Using VASP with r2SCAN, we computed the density, minimum direct gap and effective electron mass of 10 crystals of space group I4mm. The results are listed in the table.

```
crystal,density (g/cm³),minimum direct gap (eV),electron mass (mₑ)
K2SnI4BrCl,3.86,0.8,0.292
Ba4BiPSe,4.68,0.7,0.158
Ba4BiPO,5.44,0.9,0.257
YScInN3,6.18,1.1,0.336
Sr3HfGeO7,6.40,3.8,0.537
Ba3HfTiO7,6.91,2.4,0.751
MgPb2Te2Se,7.03,1.1,0.183
Hg2IF,7.41,3.0,0.700
LaLuMgO4,7.60,3.5,0.554
BaHf2PbO6,9.26,4.2,0.427
```

When the crystals were compared, those with a larger minimum direct gap mostly also had a higher density. This did not hold for Sr3HfGeO7 and MgPb2Te2Se. The minimum direct gap of Sr3HfGeO7 was larger, 3.8 eV against 1.1 eV, yet its density was lower, 6.40 g/cm³ against 7.03 g/cm³. The largest minimum direct gap in the table was found for BaHf2PbO6, at 4.2 eV, while the smallest minimum direct gap was that of Ba4BiPSe, at 0.7 eV.

The calculations did not establish whether all of the crystals can be synthesised, and some of them are known only on paper.